## Band gaps for a set of crystals that contain lanthanum

For 8 crystals that contain lanthanum, the table gives band gaps as calculated with DD-RSH-CAM in VASP. The structures were relaxed beforehand with r2SCAN. The mean atomic mass needs no calculation beyond the formula.

| crystal | mean atomic mass (u) | band gap (eV) |
|---|---|---|
| LaInSe3 (Pnma) | 98.1 | 1.806 |
| La2HSeSF (P3m1) | 68.1 | 3.108 |
| La2O3 (P-3m1) | 65.2 | 6.482 |
| LaLuSe3 (Pnma) | 110.2 | 3.057 |
| La2HSe2F (P-6m2) | 76.0 | 2.962 |
| LaYSe3 (Pnma) | 92.9 | 2.977 |
| LaScSe3 (Pnma) | 84.2 | 2.602 |
| LaAl2BiO6 (P4/mmm) | 49.8 | 4.937 |

La2O3 has the largest band gap, 6.482 eV, and LaInSe3 the smallest, 1.806 eV. The band gap mostly falls as the mean atomic mass rises: a higher mean atomic mass tends to mean a smaller band gap. Exceptions exist. For LaLuSe3, the mean atomic mass is 110.2 u and the band gap 3.057 eV, for LaScSe3 they are 84.2 u and 2.602 eV, so the mean atomic mass of LaLuSe3 is higher while its band gap is larger.